**Films with (001) faces compared by mean nearest-neighbour distance, minimum direct gap and ionisation energy**

The table below lists the mean nearest-neighbour distance, minimum direct gap and ionisation energy of 7 films with (001) faces, all calculated with r2SCAN in the unnamed plane-wave code.

| crystal | crystal structure | film | mean nearest-neighbour distance (Å) | minimum direct gap (eV) | ionisation energy (eV) |
|---|---|---|---|---|---|
| ZnMoO4(001) | P2/c | 9.7 Å | 1.81 | 3.283 | 8.05 |
| ZrHfO4(001) | P-42_1m | 19.3 Å | 2.03 | 4.073 | 5.80 |
| Ga2O3(001) | C2/m | 22.6 Å | 1.85 | 1.764 | 7.06 |
| LiAgCl2(001) | – | 11 Å, Li at the surface | 2.56 | 3.847 | 5.72 |
| BaO2(001) | I4/mmm | 10.3 Å | 1.88 | 2.838 | 4.59 |
| Sr3SiO(001) | Pnma | 14.1 Å | 2.64 | 0.262 | 1.80 |
| WPbO4(001) | I4_1/a | 6.0 Å | 1.90 | 4.111 | 7.55 |

No crystal here exceeds Sr3SiO(001) in mean nearest-neighbour distance, which reaches 2.64 Å, and none falls below ZnMoO4(001), at 1.81 Å. The ionisation energy and the mean nearest-neighbour distance are broadly linked in an inverse way, in that crystals with a higher ionisation energy mostly show a smaller mean nearest-neighbour distance. The tendency does not hold everywhere. Compared with BaO2(001), ZrHfO4(001) has a higher ionisation energy (5.80 eV against 4.59 eV) but a larger mean nearest-neighbour distance (2.03 Å against 1.88 Å). ZrHfO4(001) and LiAgCl2(001) are a near match in ionisation energy (5.80 eV and 5.72 eV) but not in mean nearest-neighbour distance, which is 2.03 Å for ZrHfO4(001) and 2.56 Å for LiAgCl2(001).